## Table: minimum direct gap, electron affinity and ionisation energy for films with (110) faces

Below are calculated minimum direct gap, electron affinity and ionisation energy for 6 films with (110) faces. The method throughout is PBEsol+D3(BJ), and the code is PySCF 2.15.1. The atomic positions and cell shapes used here were obtained earlier with PBEsol.

\begin{tabular}{lrrrrr}
\hline
crystal & crystal structure & film & minimum direct gap (eV) & electron affinity (eV) & ionisation energy (eV) \\
\hline
GeS2(110) & I-42d & 7.9 Å & 1.89 & 4.42 & 6.30 \\
InAgS2(110) & I-42d & 4.1 Å & 2.12 & 4.15 & 6.14 \\
AlP(110) & zinc blende & 9.7 Å & 1.19 & 5.02 & 5.93 \\
CdSe(110) & zinc blende & 4.3 Å & 1.94 & 3.82 & 5.76 \\
InP(110) & zinc blende & 8.3 Å & 1.30 & 3.98 & 5.25 \\
CsCl(110) & rock salt & 7.3 Å & 3.87 & 1.32 & 5.19 \\
\hline
\end{tabular}

Of all the entries, CsCl(110) has the largest minimum direct gap, at 3.87 eV, and AlP(110) has the smallest, at 1.19 eV. On the whole, the minimum direct gap goes down as the electron affinity goes up. Expect some exceptions. Take GeS2(110) (electron affinity 4.42 eV, minimum direct gap 1.89 eV) and InP(110) (electron affinity 3.98 eV, minimum direct gap 1.30 eV). The first has the larger electron affinity, but its minimum direct gap is larger, which goes against the trend.